# Computed effective electron mass and band gap for crystals that contain chlorine

Calculations with LDA in GPAW 26.7.0 have now been completed for 10 crystals that contain chlorine, and the table presents the resulting effective electron mass and band gap. The structures used here were relaxed beforehand with r2SCAN+D3(BJ). It should be stated that the mean atomic mass follows from the formula alone and is not a calculated quantity.

<table>
<tr><th>crystal</th><th>structure</th><th>mean atomic mass (u)</th><th>electron mass (mₑ)</th><th>band gap (eV)</th></tr>
<tr><td>BiCl</td><td>C2/m</td><td>122</td><td>0.151</td><td>0.32</td></tr>
<tr><td>TeCl</td><td>C2/m</td><td>82</td><td>0.263</td><td>0.54</td></tr>
<tr><td>BeCl2</td><td>Ibam</td><td>27</td><td>0.366</td><td>6.12</td></tr>
<tr><td>Bi2S2ICl</td><td>Pmn2_1</td><td>107</td><td>0.392</td><td>1.62</td></tr>
<tr><td>Cd3Br4Cl2</td><td>P-1</td><td>81</td><td>0.418</td><td>2.65</td></tr>
<tr><td>AuBiCl4</td><td>Cmmm</td><td>91</td><td>0.418</td><td>0.69</td></tr>
<tr><td>HCl</td><td>Cmc2_1</td><td>18</td><td>0.440</td><td>5.36</td></tr>
<tr><td>C4S3Cl4</td><td>P-1</td><td>26</td><td>1.998</td><td>1.54</td></tr>
<tr><td>HfSnCl8</td><td>P2</td><td>58</td><td>2.612</td><td>2.33</td></tr>
<tr><td>C8NCl4</td><td>P-1</td><td>19</td><td>4.063</td><td>1.11</td></tr>
</table>

Of the crystals in the table, C8NCl4 has the largest effective electron mass, at 4.063 mₑ, and BiCl the smallest, at 0.151 mₑ. The table shows a tendency for the mean atomic mass to decrease as the effective electron mass increases, though not without exceptions. This does not hold for AuBiCl4 and BeCl2. The effective electron mass is 0.418 mₑ for AuBiCl4 and 0.366 mₑ for BeCl2, while the mean atomic mass is 91 u and 27 u, so the mean atomic mass of AuBiCl4 is higher.